We report the density of states near the Fermi level, elastic constant C13, Poisson's ratio and elastic constant C33 of 7 crystals of space group P4/mmm that contain nitrogen. All values were obtained from PBE calculations performed with VASP.

| crystal | DOS within 0.2 eV of the Fermi level (states/eV per atom) | C13 (GPa) | Poisson's ratio | C33 (GPa) |
|---|---|---|---|---|
| HfSiN2 | 0.399 | 110.19 | 0.351 | 369.77 |
| ZrNbN2 | 0.456 | 132.32 | 0.281 | 550.49 |
| TiCrN2 | 0.347 | 103.54 | 0.237 | 587.68 |
| ZrCrN2 | 0.372 | 100.28 | 0.233 | 498.36 |
| HfCrN2 | 0.350 | 96.94 | 0.227 | 538.41 |
| TiCrCN | 0.571 | 112.61 | 0.212 | 507.13 |
| Y2PN | 0.069 | 44.20 | 0.204 | 230.04 |

A higher elastic constant C13 is, for the most part, accompanied by a higher density of states near the Fermi level. This tendency is not without exceptions. Although ZrNbN2 has the higher elastic constant C13 (132.32 GPa against 112.61 GPa for TiCrCN), its density of states near the Fermi level of 0.456 states/eV per atom is lower than that of TiCrCN, 0.571 states/eV per atom. Along TiCrN2 0.347 states/eV per atom, ZrCrN2 0.372 states/eV per atom, HfCrN2 0.350 states/eV per atom, the density of states near the Fermi level changes direction as the varied element moves down the group.